Calculated formation energy and maximum zone-centre phonon frequency without LO shift of crystals that contain barium

Listed below are the formation energy and maximum zone-centre phonon frequency without LO shift of 12 crystals that contain barium, as calculated with PW91 in SIESTA.

```
crystal,structure,formation energy (eV/atom),"max. phonon at Γ, no LO shift (cm⁻¹)"
BaSbBr,Fdd2,-1.1466,106
KBaI3,P4/mbm,-1.9004,125
BaPI,Cc,-0.9411,179
BaAl2,cubic Laves,-0.3112,238
BaTiO3,cubic perovskite,-3.3031,467
Ba2LaTi3O8,P4/mmm,-3.1945,534
Ba2TiTaO6,P4/mmm,-3.1921,580
Ba2SnPbO6,P4/mmm,-2.0444,613
BaZr2PbO6,Pmm2,-3.1007,703
BaCaTi2O6,P4mm,-3.3590,751
Ba2SrHf3O9,P4/mmm,-3.5295,758
Ba2ZrSnO6,Fm-3m,-2.9613,758
```

Crystals with a higher formation energy tend to have a lower maximum zone-centre phonon frequency without LO shift. One deviation is seen for Ba2ZrSnO6 compared with BaTiO3: the formation energy is higher for Ba2ZrSnO6 (-2.9613 eV/atom) than for BaTiO3 (-3.3031 eV/atom), whereas the maximum zone-centre phonon frequency without LO shift of Ba2ZrSnO6 (758 cm⁻¹) is higher than that of BaTiO3 (467 cm⁻¹). The maximum zone-centre phonon frequency without LO shift of BaTiO3 is 467 cm⁻¹, that of BaCaTi2O6 is 751 cm⁻¹, although their formation energies are close, at -3.3031 eV/atom and -3.3590 eV/atom. The 8 crystals that contain oxygen have a mean formation energy of -3.0856 eV/atom, compared with -1.0748 eV/atom for the remaining crystals. Values of the formation energy range from -3.5295 eV/atom for Ba2SrHf3O9 to -0.3112 eV/atom for BaAl2.